## Calculated change in volume per atom and distance to the site's neighbours of point defects in crystals that contain nitrogen

We calculated the change in volume per atom and distance to the site's neighbours of 10 point defects in crystals that contain nitrogen with SevenNet-0 in SevenNet. The results are collected in the table below.

| crystal | crystal structure | defect | change in volume (%) | mean distance to neighbours (Å) |
|---|---|---|---|---|
| Al5GaN6 | P31m | 5.56% C | 0.74 | 1.943 |
| YScAl4N6 | Cm | 5.56% C | 0.52 | 1.955 |
| Hf2Ti5N7 | C2/m | 7.14% C | 0.29 | 2.154 |
| ScInN2 | Pmn2_1 | O-doped, cell of 32 atoms | −0.47 | 2.180 |
| ScN | rock salt | Ga-doped, cell of 32 atoms | −1.01 | 2.240 |
| TiN | rock salt | Ce-doped, cell of 32 atoms | 3.51 | 2.284 |
| Zr3HfN4 | C2/m | 12.5% C | 0.90 | 2.296 |
| Nb2CN | Imm2 | 25% B | 2.52 | 2.317 |
| Hf4Ti3N7 | R-3m | 4.76% P | 2.17 | 2.409 |
| Ta4Nb2N3 | C2/m | 25% Sb | 5.64 | 2.639 |

The change in volume per atom is largest for Ta4Nb2N3 with 25% Sb, at 5.64 %, and smallest for Ga-doped ScN, at −1.01 %. The table shows a tendency for the change in volume per atom to increase with the distance to the site's neighbours. Some crystals do not fit this tendency.

The tendency does not hold for Ga-doped ScN and Al5GaN6 with 5.56% C. For Ga-doped ScN, the distance to the site's neighbours is 2.240 Å and the change in volume per atom is −1.01 %. For Al5GaN6 with 5.56% C, they are 1.943 Å and 0.74 %. So Ga-doped ScN has the larger distance to the site's neighbours but the smaller change in volume per atom. The mean change in volume per atom is −0.32 % for the 3 crystals that contain scandium and 2.25 % for the crystals that do not.